## Films that contain cobalt: maximum atomic spin moment and work function

In this example, 15 films that contain cobalt are compared. Their maximum atomic spin moment and work function were calculated with PBE, using Quantum ESPRESSO 7.5.

| crystal | crystal structure | film | max. spin moment of an atom (μB) | work function (eV) |
|---|---|---|---|---|
| MnFe3Co(0001) | – | 8 Å, Mn at the surface | 3.8 | 3.7 |
| MnCo2Au(110) | Pmm2 | 6.4 Å | 3.7 | 4.7 |
| MnCoNi2(110) | Pmmm | 6.2 Å | 3.6 | 4.7 |
| MnCoGe(11-20) | P6_3/mmc | 4.1 Å | 3.0 | 4.5 |
| FeCo(11-20) | WC type | 7.5 Å | 3.0 | 4.1 |
| Fe4Co(001) | I4/mmm | 21.4 Å | 2.9 | 3.9 |
| CoNi3Pd2(010) | Amm2 | 3.7 Å | 2.1 | 4.9 |
| CoRh(11-20) | WC type | 4.0 Å | 2.1 | 4.5 |
| Co2NiIr(100) | P2_1/m | 10.3 Å | 2.0 | 4.7 |
| CoAg(11-20) | WC type | 4.1 Å | 1.9 | 4.4 |
| CoCu3Ag(010) | Imm2 | 3.7 Å | 1.9 | 4.6 |
| AlCoCu(11-20) | P3m1 | 6.7 Å | 1.6 | 4.4 |
| ZrCoH3(100) | Cmcm | 3.5 Å | 1.1 | 3.6 |
| VCo2Si(110) | Heusler | 8.0 Å | 1.0 | 4.7 |
| SrCo2As2(101) | I4/mmm | 11.3 Å | 0.0 | 4.2 |

The smallest maximum atomic spin moment in this set, 0.0 μB, belongs to SrCo2As2(101), and the largest maximum atomic spin moment, 3.8 μB, belongs to MnFe3Co(0001). A clear link between work function and maximum atomic spin moment is not apparent in this set of crystals. A mean maximum atomic spin moment of 3.5 μB is found for the 4 crystals that contain manganese, and one of 1.8 μB for all the others.